The table lists the formation energy, density of states near the Fermi level and band gap of 12 crystals that contain sulfur, calculated with PBEsol in GPAW.

```
crystal            formation energy (eV/atom)  DOS within 0.2 eV of the Fermi level (states/eV per atom)  band gap (eV)
KLaSn2S6 (P4/mmm)                     -0.9071                                                        0.2            0.0
GaSnSbS4 (I-4m2)                      -0.3318                                                        0.2            0.0
Zn2SeS (P4/nmm)                       -0.4763                                                        0.2            0.0
Zn3Te2S (I4/mmm)                      -0.2420                                                        0.3            0.0
ScAs2S4I (P4/mmm)                     -0.5598                                                        0.3            0.0
Sc2ZrAs2S2 (Pmmm)                     -1.3858                                                        0.4            0.0
CoCu2SnS4 (I-42m)                     -0.3425                                                        0.5            0.0
LuS (zinc blende)                     -1.4937                                                        0.5            0.0
RuTeS (Cm)                            -0.2847                                                        0.6            0.0
KNiS6I (P312)                          0.0717                                                        0.6            0.0
VS (NiAs type)                        -1.0443                                                        0.7            0.0
BaFeTeS (Pmm2)                        -0.8740                                                        1.0            0.0
```

The formation energy was highest for KNiS6I, with 0.0717 eV/atom, and lowest for LuS, with -1.4937 eV/atom. The formation energy and the density of states near the Fermi level showed no evident connection across these crystals.

As is usual for PBEsol, the calculated band gaps were likely smaller than measured ones.